# Comparing crystals that contain lead by Poisson's ratio, band gap and shear modulus

Each row of the table is one of 8 crystals that contain lead, with its Poisson's ratio, band gap and shear modulus as obtained from rVV10 calculations in the unnamed plane-wave code.

| crystal | Poisson's ratio | band gap (eV) | shear modulus (GPa) |
|---|---|---|---|
| GePb3Se4 (C2/m) | 0.29 | 0.00 | 13 |
| GePb3Se4 (Pm) | 0.29 | 0.27 | 13 |
| PbSe (C2/m) | 0.28 | 0.00 | 13 |
| SnPb3Se4 (C2/m) | 0.28 | 0.00 | 14 |
| GePbSe2 (R3m) | 0.27 | 0.32 | 15 |
| PbS (rock salt) | 0.27 | 0.44 | 31 |
| PbSe (I4/mmm) | 0.26 | 0.36 | 27 |
| PbTe (rock salt) | 0.25 | 0.77 | 24 |

As a general tendency, the band gap and the shear modulus rise together: crystals whose band gap is larger usually have a higher shear modulus. One exception is GePb3Se4 (Pm) compared with SnPb3Se4: its band gap is larger, 0.27 eV against 0.00 eV, but its shear modulus of 13 GPa is lower than the 14 GPa of SnPb3Se4.